The table below lists the lattice parameter a and lattice parameter b of 13 crystals of space group C222. I calculated all values with LDA in the unnamed plane-wave code.

\begin{tabular}{lrr}
\hline
crystal & a (Å) & b (Å) \\
\hline
AgAuSn8 & 6.429 & 11.644 \\
CuAuSn8 & 6.367 & 11.546 \\
AuPdSn8 & 6.399 & 11.426 \\
NiAuSn8 & 6.336 & 11.338 \\
CoAuSn8 & 6.345 & 11.227 \\
W2MoSn6 & 5.139 & 8.904 \\
WMo2Sn6 & 5.142 & 8.903 \\
TiFe3Ge8 & 4.890 & 8.368 \\
Fe3ReGe8 & 4.952 & 8.236 \\
CrFe3Ge8 & 4.842 & 8.193 \\
MnFe3Ge8 & 4.850 & 8.137 \\
TaVSi4 & 4.630 & 8.010 \\
Zn5CdTe6 & 4.215 & 7.437 \\
\hline
\end{tabular}

The lattice parameter a ranges from 4.215 Å for Zn5CdTe6 up to 6.429 Å for AgAuSn8. Crystals with a larger lattice parameter a mostly have a larger lattice parameter b as well. I note an exception in AuPdSn8 and CuAuSn8: AuPdSn8 has the larger lattice parameter a (6.399 Å, against 6.367 Å for CuAuSn8), while its lattice parameter b of 11.426 Å is smaller than the 11.546 Å of CuAuSn8. I average the lattice parameter a separately: 6.375 Å for the 5 crystals that contain gold, and 4.832 Å for the rest.